### Results for point defects in crystals that contain silicon: maximum atomic spin moment and maximum gap near the Fermi level

The table below lists maximum atomic spin moment and maximum gap near the Fermi level for 17 point defects in crystals that contain silicon, all calculated with HSE06 in VASP. The structures used here had already been relaxed with PBE.

```
crystal	crystal structure	defect	max. spin moment of an atom (μB)	max. gap near the Fermi level (eV)
SiO2	I-42d	Ga-doped, +1% biaxial strain in the (001) plane, cell of 24 atoms	0.17	6.48
OsSi	P2_13	25% Co	1.44	0.46
SiGe	zinc blende	In-doped, cell of 54 atoms	0.07	0.83
TiSiO4	Pmn2_1	12.5% As	0.32	0.54
Si2Ge3SnN8	Pm	Ga-doped, cell of 28 atoms	0.23	2.68
Si3Ge3N8	C2	Si vacancy (site 1 of 2), cell of 27 atoms	0.55	1.73
Si2SnO6	C2	Ga-doped, cell of 36 atoms	0.17	4.49
Si2GeN4	Pm	S-doped, cell of 28 atoms	0.23	1.65
Si3N4	I-43d	8.33% Sb	0.18	1.87
Si2N2O	Cmc2_1	Ge-doped, cell of 40 atoms	0.38	2.70
SiGe5N8	I-4	10% Bi	0.15	0.68
Si2GeSnO8	Cmmm	Si vacancy, cell of 23 atoms	0.70	2.25
Zn2SiO4	I-42d	B-doped, cell of 28 atoms	0.21	3.34
Si3GeO8	C2	Si vacancy (site 2 of 2), cell of 23 atoms	0.82	2.81
Si5GeN8	I-4	Si vacancy (site 2 of 2), cell of 27 atoms	0.52	2.30
SiGeO4	I-4	Al-doped, +2.25% biaxial strain in the (001) plane, cell of 24 atoms	0.21	5.49
TiSi5C6	P3m1	16.7% B	0.50	0.25
```

Looking at the maximum atomic spin moment, OsSi with 25% Co sits at the top with 1.44 μB, while In-doped SiGe is at the bottom with 0.07 μB. The maximum atomic spin moment and the maximum gap near the Fermi level appear to vary independently across this table.